For 10 crystals that contain titanium, minimum direct gaps were calculated with PBE+U using SIESTA 5.4.2. The results are listed below. All structures had been relaxed with LDA before these calculations. The mean atomic mass column is derived from the formula and was not calculated. These calculations do not show whether all of these crystals can be made. Some exist only on paper.

```
crystal                 minimum direct gap (eV)  mean atomic mass (u)
HfTi2Pb3O9 (Cmmm)                         2.547                 69.32
Ti2SnPb3O9 (Cmmm)                         2.707                 65.34
ZrTi2Pb3O9 (Cmmm)                         2.510                 63.50
Ba2ZrTiO6 (Amm2)                          3.263                 50.97
La2Ti3Ag2O10 (I4/mmm)                     2.437                 46.89
HfTi3O8 (P2/m)                            2.388                 37.51
ZrTiMn2O6 (R3)                            1.924                 34.50
LiLaTi2O6 (Pmm2)                          2.472                 33.76
Ca2LiLaTi4O12 (I4/mmm)                    2.417                 30.47
TiSiO4 (Cmmm)                             1.522                 23.32
```

- At the top of the minimum direct gap range is Ba2ZrTiO6 with 3.263 eV. At the bottom is TiSiO4 with 1.522 eV.
- Minimum direct gap and mean atomic mass tend to rise together: where minimum direct gap is larger, mean atomic mass is usually higher.
- Ba2ZrTiO6 and HfTi2Pb3O9 run against this tendency. Ba2ZrTiO6 has the larger minimum direct gap, 3.263 eV against 2.547 eV, yet its mean atomic mass is lower: 50.97 u against 69.32 u.
- For ZrTi2Pb3O9 and LiLaTi2O6, minimum direct gap is nearly equal at 2.510 eV and 2.472 eV, while mean atomic mass differs clearly, 63.50 u against 33.76 u.